Here we collect the density and density of states near the Fermi level of 11 crystals of space group P3m1. The values come from calculations with LDA, run in GPAW 26.7.0.

```
crystal     density (g/cm³)  DOS within 0.2 eV of the Fermi level (states/eV per atom)
TiTa                   11.3                                                       1.42
B2AsN                   4.9                                                       0.05
GaBSbAs                 6.1                                                       0.40
TaSi3Ge2C2              6.3                                                       0.22
AlBBiAs                 6.8                                                       0.37
TiPdRuSi6               5.1                                                       0.46
ZnSiAs2                 4.8                                                       0.21
Ga3AsPN                 5.1                                                       0.08
InBAsP                  5.2                                                       0.09
SnGeSiC                 5.8                                                       0.42
HfTaC                  14.4                                                       0.92
```

- The density ranges from 4.8 g/cm³ for ZnSiAs2 to 14.4 g/cm³ for HfTaC.
- There is a trend between the density and the density of states near the Fermi level. Crystals with a higher density mostly show a higher density of states near the Fermi level.
- TaSi3Ge2C2 and TiPdRuSi6 go against this trend. TaSi3Ge2C2 has the higher density of the two, 6.3 g/cm³ against 5.1 g/cm³. Yet its density of states near the Fermi level is lower: 0.22 states/eV per atom against 0.46 states/eV per atom.
- AlBBiAs and SnGeSiC also break the trend. AlBBiAs has the higher density, 6.8 g/cm³ compared with 5.8 g/cm³. But its density of states near the Fermi level, 0.37 states/eV per atom, is lower than the 0.42 states/eV per atom of SnGeSiC.

The volumes given by LDA are usually a little too small, and the densities a little too high. The calculations say nothing about whether these crystals can be made. Some of them exist only on paper.